**Table of crystals of space group R-3m with their effective electron mass and band gap**

For 11 crystals of space group R-3m, the table gives the effective electron mass and band gap that WC calculations in FLEUR yield. Before these calculations, the crystal structures were relaxed with PBEsol.

| crystal | electron mass (mₑ) | band gap (eV) |
|---|---|---|
| Y2In5N7 | 0.12 | 0.792 |
| Al4C3 | 0.34 | 1.283 |
| Cs2O | 0.36 | 0.992 |
| Cs2BrCl | 0.39 | 4.622 |
| SiGe5N8 | 0.40 | 2.121 |
| LiYSe2 | 0.40 | 1.344 |
| YGaN2 | 0.41 | 1.464 |
| K4BrCl3 | 0.42 | 4.623 |
| CsNaF2 | 0.42 | 5.703 |
| NaLaSe2 | 0.57 | 2.059 |
| KLaSe2 | 0.62 | 2.182 |

Crystals with a larger band gap mostly have a larger effective electron mass as well. Cs2BrCl runs against this tendency: its band gap is larger than that of YGaN2 (4.622 eV against 1.464 eV), yet its effective electron mass is smaller (0.39 mₑ against 0.41 mₑ). Of all entries, KLaSe2 has the largest effective electron mass, at 0.62 mₑ, and Y2In5N7 the smallest effective electron mass, at 0.12 mₑ. On average, the effective electron mass is 0.53 mₑ for the 3 crystals that contain selenium and 0.36 mₑ for the rest.